Formation energy and band gap of crystals that contain lithium

The table lists the formation energy and band gap of 11 crystals that contain lithium. We calculate all values with PBE in the unnamed code.

| crystal | structure | formation energy (eV/atom) | band gap (eV) |
|---|---|---|---|
| Li2BiAsF12 | P-1 | -2.2677 | 2.83 |
| LiHgSi12 | P6/mmm | 0.4982 | 0.00 |
| LiInC12 | P6/mmm | -0.0401 | 0.00 |
| LiTaS3 | R3c | -0.9823 | 0.91 |
| NaLi3Nb2Sb2O12 | R3 | -2.0502 | 2.59 |
| NaLiCu2O4 | P-1 | -1.0145 | 0.42 |
| Li6WSiS8 | P-42m | -0.9899 | 0.00 |
| Na3LiAl4O8 | C2 | -2.5849 | 3.80 |
| LiZnFe2As2 | P4mm | -0.2641 | 0.00 |
| K2Li2AsBr | R3m | -0.7463 | 0.39 |
| Li4Mg2ZnCdAg8 | P2/m | -0.2147 | 0.00 |

The formation energy ranges from -2.5849 eV/atom for Na3LiAl4O8 up to 0.4982 eV/atom for LiHgSi12. Crystals with a larger band gap tend to have a lower formation energy. Compared with Li6WSiS8, K2Li2AsBr goes against the trend. It has a larger band gap, 0.39 eV instead of 0.00 eV, and still its formation energy of -0.7463 eV/atom is higher than the -0.9899 eV/atom of Li6WSiS8.